Table of maximum atomic spin moment and gap between filled and empty levels for point defects in crystals that contain oxygen

This data set lists the maximum atomic spin moment and gap between filled and empty levels of 7 point defects in crystals that contain oxygen. All values were calculated with HSEsol in VASP 6.6.1. Before these calculations, all geometries had been optimised using PBEsol.

\begin{tabular}{lrrrr}
\hline
crystal & crystal structure & defect & max. spin moment of an atom (μB) & gap between filled and empty levels (eV) \\
\hline
InFe3O6 & R3 & Hg-doped, cell of 40 atoms & 4.167 & 0.4 \\
HfO2 & Pca2\_1 & 25\% Nb & 0.833 & 1.3 \\
Ba3TiFe2O9 & P-3m1 & Ga-doped, cell of 30 atoms & 4.208 & 1.4 \\
TiO2 & P3\_121 & Cl-doped, cell of 27 atoms & 0.574 & 0.4 \\
MgZnO2 & R-3m & Zn vacancy, cell of 27 atoms & 0.195 & 0.0 \\
GeO2 & P3\_221 & 16.7\% Al & 0.355 & 0.7 \\
InCuO2 & P6\_3/mmc & Cu vacancy, cell of 31 atoms & 0.205 & 0.0 \\
\hline
\end{tabular}

Crystals with a larger gap between filled and empty levels generally also have a larger maximum atomic spin moment, although the pattern is not without exceptions. One counter-example is GeO2 with 16.7% Al, whose gap between filled and empty levels of 0.7 eV is larger than the 0.4 eV of Hg-doped InFe3O6. Even so, its maximum atomic spin moment is smaller, at 0.355 μB compared with 4.167 μB.